Each row of the table is one of 7 films that contain oxygen, and the columns give the ionisation energy, band gap and electron affinity. These numbers were not measured but calculated, with r2SCANh in the unnamed plane-wave code. Before these calculations, the crystal structures had been relaxed with PBEsol.

\begin{tabular}{lrrrrr}
\hline
crystal & crystal structure & film & ionisation energy (eV) & band gap (eV) & electron affinity (eV) \\
\hline
HfSiO4(010) & Cmmm & 13.0 Å & 8.14 & 3.0 & 5.141 \\
VTlO3(010) & Pbcm & 11.0 Å & 7.60 & 3.7 & 3.884 \\
GaInO3(100) & C2/m & 19.1 Å & 7.52 & 3.3 & 4.267 \\
HfCdO3(11-20) & R3c & 5.5 Å & 6.67 & 3.4 & 3.285 \\
Mg3ZnO4(110) & P4/mmm & 10.6 Å & 5.49 & 3.9 & 1.572 \\
La3YO6(11-20) & P3m1 & 5.8 Å & 4.34 & 3.6 & 0.771 \\
Cs2CuAuO2(010) & C2/m & 8.7 Å & 2.87 & 1.7 & 1.154 \\
\hline
\end{tabular}

Sorting the crystals by electron affinity does not bring any order into the band gap. In this table, the two properties are not clearly related. The band gap spans a range from 1.7 eV for Cs2CuAuO2(010) up to 3.9 eV for Mg3ZnO4(110). These are the smallest and largest values in the table.